**The band gap and effective electron mass of sheets that contain bromine**

The table below collects the band gap and effective electron mass of 11 sheets that contain bromine, all of them calculated with rev-vdW-DF2 in VASP 6.6.1.

<table>
<tr><th>crystal</th><th>form</th><th>band gap (eV)</th><th>electron mass (mₑ)</th></tr>
<tr><td>MoBr2O2</td><td>single layer</td><td>1.083</td><td>0.653</td></tr>
<tr><td>AuBr</td><td>4 layers</td><td>1.422</td><td>0.612</td></tr>
<tr><td>Al2InTlBr8</td><td>2 layers</td><td>2.294</td><td>0.572</td></tr>
<tr><td>AlTlBr4</td><td>2 layers</td><td>2.590</td><td>0.566</td></tr>
<tr><td>BiBr3</td><td>2 layers</td><td>2.784</td><td>0.469</td></tr>
<tr><td>CdSnI3Br</td><td>single layer</td><td>1.795</td><td>0.434</td></tr>
<tr><td>Cd3Br4Cl2</td><td>single layer</td><td>3.310</td><td>0.394</td></tr>
<tr><td>Ge2BrN</td><td>single layer</td><td>1.054</td><td>0.282</td></tr>
<tr><td>In2BrCl</td><td>2 layers</td><td>1.452</td><td>0.276</td></tr>
<tr><td>InBr</td><td>3 layers</td><td>1.325</td><td>0.225</td></tr>
<tr><td>In2IBr</td><td>3 layers</td><td>1.255</td><td>0.215</td></tr>
</table>

Among these crystals the effective electron mass is largest for MoBr2O2, at 0.653 mₑ, and smallest for In2IBr, at 0.215 mₑ. No clear connection between the band gap and the effective electron mass can be made out in this table. Grouping the crystals shows a mean effective electron mass of 0.322 mₑ for the 4 that contain indium, set against 0.487 mₑ for all the others.